### Computed maximum zone-centre phonon frequency without LO shift and mean nearest-neighbour distance for crystals of space group R3c

For 9 crystals of space group R3c, the table lists maximum zone-centre phonon frequency without LO shift and mean nearest-neighbour distance. These are calculated values, obtained with PET-MAD-S 1.6 in UPET 0.3.1. The mean atomic mass isn't a calculated result, of course: it follows directly from the formula.

| crystal | max. phonon at Γ, no LO shift (cm⁻¹) | mean atomic mass (u) | mean nearest-neighbour distance (Å) |
|---|---|---|---|
| ZnSiO3 | 835.0 | 28 | 1.816 |
| LiVS3 | 453.7 | 31 | 2.215 |
| LiNbS3 | 450.3 | 39 | 2.344 |
| LiAgCl3 | 248.0 | 44 | 2.534 |
| Cu3AsS3 | 362.6 | 52 | 2.251 |
| SrHgF3 | 372.9 | 69 | 2.431 |
| HgPbF3 | 325.1 | 93 | 2.421 |
| CaHgBr3 | 179.3 | 96 | 2.935 |
| SrHgBr3 | 140.1 | 106 | 3.026 |

In most cases a larger mean nearest-neighbour distance goes with a lower maximum zone-centre phonon frequency without LO shift, although there are exceptions. The trend breaks down for LiNbS3 and Cu3AsS3. Although LiNbS3 has the larger mean nearest-neighbour distance of the two (2.344 Å and 2.251 Å), its maximum zone-centre phonon frequency without LO shift is higher than that of Cu3AsS3 (450.3 cm⁻¹ and 362.6 cm⁻¹).

The mean maximum zone-centre phonon frequency without LO shift is 254.3 cm⁻¹ for the 4 crystals that contain mercury and 469.9 cm⁻¹ for all the others. Of all the crystals here, ZnSiO3 has the highest maximum zone-centre phonon frequency without LO shift (835.0 cm⁻¹) and SrHgBr3 the lowest (140.1 cm⁻¹).